## Computed work function and density of states near the Fermi level for films with (001) faces

The 15 films with (001) faces in the table below were treated with r2SCAN in VASP 6.6.1, and their calculated work function and density of states near the Fermi level are listed. The structures were not relaxed in this step but had already been optimised with PBE.

| crystal | crystal structure | film | work function (eV) | DOS within 0.2 eV of the Fermi level (states/eV per atom) |
|---|---|---|---|---|
| Pt(001) | fcc | 9.9 Å | 5.7 | 1.71 |
| AlCo(001) | P2_13 | 6.9 Å | 4.6 | 1.10 |
| Hf2Cu(001) | I4/mmm | 22.3 Å | 3.8 | 1.08 |
| ZrNi(001) | – | 8 Å, Ni at the surface | 3.9 | 0.85 |
| PtW(001) | Pmma | 19.9 Å | 5.2 | 0.67 |
| TiGe2(001) | Fddd | 13.2 Å | 4.2 | 0.65 |
| WSiGe(001) | Cmcm | 11.6 Å | 4.4 | 0.56 |
| CuAsS(001) | Pnma | 10.9 Å | 5.0 | 0.43 |
| ZrHfN2(001) | I4_1/amd | 9.1 Å | 2.0 | 0.40 |
| NbC(001) | – | 9 Å, Nb at the surface | 3.5 | 0.39 |
| Al3Ag2(001) | C2/m | 10.0 Å | 4.2 | 0.38 |
| ZrTa2Si6(001) | C222 | 13.4 Å | 4.1 | 0.38 |
| TiTa2C3(001) | Immm | 9.4 Å | 4.1 | 0.32 |
| PdSi(001) | P2_13 | 7.3 Å | 4.6 | 0.30 |
| ScP(001) | rock salt | 15.9 Å | 4.5 | 0.08 |

The data show no consistent trend linking the density of states near the Fermi level to the work function. Of the crystals considered, Pt(001) has the highest density of states near the Fermi level, at 1.71 states/eV per atom, whereas ScP(001), at 0.08 states/eV per atom, has the lowest.